### Band gaps of crystals that contain zinc

Values of band gaps for 12 crystals that contain zinc are given below. They were computed with Quantum ESPRESSO 7.5 using LDA+U. All structures had been relaxed beforehand using PBEsol. Unlike the other columns, mean atomic mass does not come from the calculations but from the formula.

| crystal | structure | mean atomic mass (u) | band gap (eV) |
|---|---|---|---|
| MgZnCdO3 | Cm | 42 | 0.830 |
| MgZnTe2 | P3m1 | 86 | 1.218 |
| Zn2InPN4 | I-4 | 42 | 1.579 |
| Zn3SeS2 | Imm2 | 57 | 1.659 |
| ScZnInO4 | R3m | 41 | 2.016 |
| MgZnO2 | P3m1 | 30 | 2.045 |
| ScZn2PN4 | I-4 | 33 | 2.236 |
| Zn2GaPN4 | I-4 | 36 | 2.642 |
| ScZnAlO4 | R3m | 29 | 2.651 |
| MgZnO2 | R-3m | 30 | 2.802 |
| Zn2AlPN4 | I-4 | 31 | 3.168 |
| ZnF2 | rutile | 34 | 4.081 |

Among the crystals listed, band gap is largest for ZnF2 and smallest for MgZnCdO3, with 4.081 eV and 0.830 eV respectively. Crystals with a larger band gap tend to have a lower mean atomic mass. One exception: band gap is 4.081 eV for ZnF2 and 2.045 eV for MgZnO2 (P3m1), while mean atomic mass is 34 u for ZnF2 and 30 u for MgZnO2 (P3m1), so the mean atomic mass of ZnF2 is higher despite its larger band gap. The tendency also fails for Zn2AlPN4 relative to ScZnAlO4. With band gap values of 3.168 eV and 2.651 eV, Zn2AlPN4 has the larger band gap, whereas its mean atomic mass of 31 u is higher than the value of 29 u for ScZnAlO4. Crystals that contain magnesium (4 entries) have a mean band gap of 1.724 eV, the others one of 2.504 eV. Series with one element changing down a group: Zn2AlPN4 3.168 eV, Zn2GaPN4 2.642 eV, Zn2InPN4 1.579 eV. Band gap falls monotonically.